# Indium-doped crystals: calculated density of states near the Fermi level and distance to the site's neighbours

For 10 indium-doped crystals, the table reports the density of states near the Fermi level and distance to the site's neighbours. All entries come from PBE calculations that we run in the unnamed plane-wave code.

| crystal | crystal structure | defect | DOS within 0.4 eV of the Fermi level (states/eV per atom) | mean distance to neighbours (Å) |
|---|---|---|---|---|
| SrHg | CsCl type | In-doped, cell of 32 atoms | 0.693 | 3.51 |
| Ta3NbO8 | P4/mmm | In-doped, cell of 48 atoms | 0.369 | 3.00 |
| ZnAg6Si | Pmm2 | In-doped, cell of 32 atoms | 0.286 | 2.97 |
| Al5W | P6_322 | In-doped, cell of 36 atoms | 0.194 | 2.86 |
| AlCu | WC type | In-doped, cell of 36 atoms | 0.328 | 2.83 |
| Cu3AuSn4 | P2/m | In-doped, cell of 32 atoms | 0.360 | 2.80 |
| TiSi | Pnma | In-doped, cell of 32 atoms | 0.456 | 2.72 |
| CaMgHf2P4 | P4/mmm | In-doped, cell of 64 atoms | 0.246 | 2.71 |
| TiMoN2 | P6_3/mmc | In-doped, cell of 32 atoms | 0.536 | 2.29 |
| TaSi4C5 | P3m1 | In-doped, cell of 70 atoms | 0.198 | 2.18 |

No systematic connection between distance to the site's neighbours and density of states near the Fermi level appears in these data. In-doped TiSi and In-doped CaMgHf2P4 have nearly the same distance to the site's neighbours (2.72 Å and 2.71 Å) but clearly different density of states near the Fermi level (0.456 states/eV per atom and 0.246 states/eV per atom).